The table lists the volume per atom and density of 15 crystals of space group P-6m2, calculated with MACE-MPA-0 in MACE 0.3.16. The mean atomic mass needs no calculation, since it follows from each formula.

\begin{tabular}{lrrr}
\hline
crystal & mean atomic mass (u) & volume per atom (Å³) & density (g/cm³) \\
\hline
Au3Pt & 196 & 17.5 & 18.67 \\
TaW2MoP4 & 96 & 14.5 & 11.01 \\
HfNbP2 & 83 & 16.8 & 8.23 \\
Zn3Ag & 76 & 15.8 & 8.01 \\
Zr3HfN4 & 64 & 12.1 & 8.71 \\
Al3Cu3Rh2 & 60 & 14.6 & 6.77 \\
Al2Ni7Ge2 & 55 & 12.5 & 7.38 \\
ZnSnO2 & 54 & 15.1 & 5.94 \\
Nb4CN3 & 53 & 11.1 & 7.98 \\
Sc2InP3 & 50 & 19.9 & 4.15 \\
Al3Co2Cu3 & 49 & 13.2 & 6.13 \\
NaGa2CuO4 & 36 & 12.0 & 5.00 \\
ZnSiN2 & 30 & 10.5 & 4.82 \\
Mg2ZnO3 & 27 & 11.4 & 3.92 \\
VBC & 25 & 7.4 & 5.50 \\
\hline
\end{tabular}

The largest volume per atom belongs to Sc2InP3 with 19.9 Å³, the smallest volume per atom to VBC with 7.4 Å³. Mean atomic mass and volume per atom mostly change together, with higher mean atomic masses going along with larger volumes per atom. TaW2MoP4 and Sc2InP3 go against this. TaW2MoP4 has the higher mean atomic mass (96 u against 50 u), yet its volume per atom, 14.5 Å³, is smaller than that of Sc2InP3, 19.9 Å³.